The surface energy and mean nearest-neighbour distance of 10 films with (11-20) faces are collected here. Each value is the result of a calculation with LDA in GPAW 26.7.0.

```
crystal	crystal structure	film	surface energy (J/m²)	mean nearest-neighbour distance (Å)
LiBSe2(11-20)	P3m1	8.8 Å	-0.23	2.0839
Pb3TeSeS(11-20)	P3m1	4.3 Å	0.34	2.7574
Cd3Te2Se(11-20)	P3m1	8.9 Å	0.34	2.6435
InAgAsI(11-20)	R3m	4.3 Å	0.36	2.5441
Zn2SeS(11-20)	P3m1	7.7 Å	0.53	2.2827
InAs(11-20)	wurtzite	8.5 Å	0.57	2.5811
Ge3C(11-20)	P3m1	7.1 Å	0.57	2.0616
Pb2TeSe(11-20)	R-3m	6.6 Å	0.61	2.9814
MoP(11-20)	WC type	8.0 Å	2.89	2.3849
HfTiN2(11-20)	P-6m2	4.5 Å	3.14	1.9913
```

No clear trend links the mean nearest-neighbour distances to the surface energies in these data. The mean nearest-neighbour distance is largest for Pb2TeSe(11-20), at 2.9814 Å, and smallest for HfTiN2(11-20), at 1.9913 Å.